Films with (010) faces that contain sulfur: mean nearest-neighbour distance and band gap

For 10 films with (010) faces that contain sulfur the table gives mean nearest-neighbour distance and band gap, each value calculated at the PBEsol level with GPAW 26.7.0.

| crystal | crystal structure | film | mean nearest-neighbour distance (Å) | band gap (eV) |
|---|---|---|---|---|
| NaLiS2(010) | C2/m | 11.4 Å | 2.386 | 1.048 |
| SnS(010) | Pnma | 4.0 Å | 2.551 | 1.180 |
| Sn2Pb3S5(010) | C2/m | 5.8 Å | 2.603 | 1.310 |
| Pb6SeS5(010) | C2/m | 6.3 Å | 2.875 | 0.000 |
| AlGa2InS6(010) | Cm | 3.7 Å | 2.256 | 1.420 |
| Au2S3(010) | Fdd2 | 10.6 Å | 2.331 | 0.298 |
| PdSeS(010) | P2_12_12_1 | 8.6 Å | 2.265 | 0.149 |
| BaS2(010) | C2/c | 7.0 Å | 2.420 | 1.182 |
| TaNbCS(010) | Imm2 | 6.3 Å | 2.219 | 0.000 |
| Ag2S(010) | Cmcm | 10.4 Å | 2.397 | 1.119 |

If you run down the column, Pb6SeS5(010) has the largest mean nearest-neighbour distance at 2.875 Å, and TaNbCS(010) has the smallest at 2.219 Å. As far as this table goes, the mean nearest-neighbour distance and the band gap have no clear connection.